Crystals that contain sulfur: formation energy and minimum direct gap

Listed are 17 crystals that contain sulfur with their formation energy and minimum direct gap, as calculated with PBE+D3(BJ) in VASP. Mean atomic masses are taken from the formulas, not from the calculations.

| crystal | structure | formation energy (eV/atom) | mean atomic mass (u) | minimum direct gap (eV) |
|---|---|---|---|---|
| In6Te4Se3S2 | Cm | -0.40 | 100.0 | 0.31 |
| Sb2TeSeS | P2/m | -0.20 | 96.4 | 0.44 |
| Hf3TiS8 | P-3m1 | -1.61 | 70.0 | 0.49 |
| Ga4Te2SeS | Pm | -0.45 | 80.6 | 0.59 |
| ZrHfSn3Se5S5 | P3m1 | -0.88 | 78.7 | 0.81 |
| GaIn3S4 | Cm | -0.60 | 67.8 | 0.84 |
| WMo3Se7S | P3m1 | -0.68 | 88.0 | 0.96 |
| Hf2Sn2SeS7 | P3m1 | -1.08 | 74.8 | 1.09 |
| WSeS | Pm | -0.75 | 98.3 | 1.16 |
| Bi2S3 | C2/m | -0.43 | 102.8 | 1.18 |
| Sb4S4I3Br | Pm | -0.56 | 89.7 | 1.49 |
| WMoSe2S2 | R3m | -0.79 | 83.6 | 1.49 |
| NaBiS2 | R-3m | -0.89 | 74.0 | 1.58 |
| BiSbS2I2 | Pmn2_1 | -0.59 | 108.1 | 1.65 |
| SbSI | Pnma | -0.54 | 93.6 | 1.66 |
| MgSO | R3 | -1.57 | 24.1 | 2.13 |
| NaHS | P2_1/m | -0.78 | 18.7 | 3.40 |

Of the crystals listed, Sb2TeSeS has the highest formation energy (-0.20 eV/atom) and Hf3TiS8 the lowest formation energy (-1.61 eV/atom). In most cases, the mean atomic mass increases as the formation energy does.

The trend does not hold for Ga4Te2SeS and WSeS. With -0.45 eV/atom against -0.75 eV/atom, the formation energy of Ga4Te2SeS is higher, while its mean atomic mass, 80.6 u against 98.3 u, is lower. Separating the 3 crystals that contain hafnium gives a mean formation energy of -1.19 eV/atom for them and -0.66 eV/atom for the rest.